The table below lists the band gap, effective hole mass and effective electron mass of 7 crystals that contain tellurium, as calculated with PBE in SIESTA 5.4.2. All structures had first been relaxed with PBEsol, and the calculations were then done on them.

```
crystal        structure  band gap (eV)  hole mass (mₑ)  electron mass (mₑ)
Mg2Hg2TeSe3           Pm           0.42           0.156               0.065
Cd4HgTe5            P3m1           0.44           0.160               0.047
NaInTe2           I4/mcm           0.59           0.464               0.215
Zn5CdTe5Se          P3m1           0.65           0.296               0.106
NaScTe2           I4/mcm           0.66           0.533               0.604
Zn4Cd6TeSe3S6         P1           1.24           0.274               0.119
BaTe           rock salt           2.00           0.364               0.303
```

By and large, band gap and effective electron mass rise together in this table, with a larger band gap usually meaning a larger effective electron mass. The tendency has exceptions. One is Cd4HgTe5, which has a larger band gap than Mg2Hg2TeSe3 (0.44 eV against 0.42 eV) but an effective electron mass of 0.047 mₑ, smaller than the 0.065 mₑ of Mg2Hg2TeSe3.

Although Zn5CdTe5Se and NaScTe2 are almost alike in band gap (0.65 eV against 0.66 eV), they are clearly apart in effective electron mass, with 0.106 mₑ and 0.604 mₑ. The largest band gap in the table belongs to BaTe, at 2.00 eV, and the smallest to Mg2Hg2TeSe3, at 0.42 eV.